Table contents: distance to the site's neighbours, substitution energy and change in volume per atom of 9 antimony-doped crystals, from PBE+D3(BJ) calculations performed with VASP 6.6.1.

```
crystal,crystal structure,defect,mean distance to neighbours (Å),substitution energy (eV),change in volume (%)
TiWTe2S2,P-6m2,"Sb-doped, cell of 24 atoms",2.8683,0.324,-0.2
TiMoTe2S2,P-6m2,"Sb-doped, cell of 24 atoms",2.7943,0.885,-0.9
WMoTe2S2,P3m1,"Sb-doped, cell of 24 atoms",2.7778,0.897,-0.3
W3MoTe2Se6,P3m1,"Sb-doped, cell of 48 atoms",2.7708,1.054,-0.4
TiSeS,P-6m2,"Sb-doped, cell of 24 atoms",2.5691,1.086,2.1
TiMoSe3S,P3m1,"Sb-doped, cell of 24 atoms",2.9185,1.442,0.5
MgCdCl4,C2/m,"Sb-doped, cell of 36 atoms",2.8327,2.582,1.8
TiSn2S6,P-3m1,"Sb-doped, cell of 36 atoms",2.5821,3.120,1.8
TiMoSe2S2,P-6m2,"Sb-doped, cell of 24 atoms",2.5886,4.228,3.1
```

In most cases the change in volume per atom is larger where the substitution energy is higher. Sb-doped W3MoTe2Se6 deviates from this trend: its substitution energy (1.054 eV) exceeds that of Sb-doped TiWTe2S2 (0.324 eV), yet its change in volume per atom (-0.4 %) is smaller than that of Sb-doped TiWTe2S2 (-0.2 %). Only neutral defects are considered. Atoms added or removed are taken from or returned to the pure elements.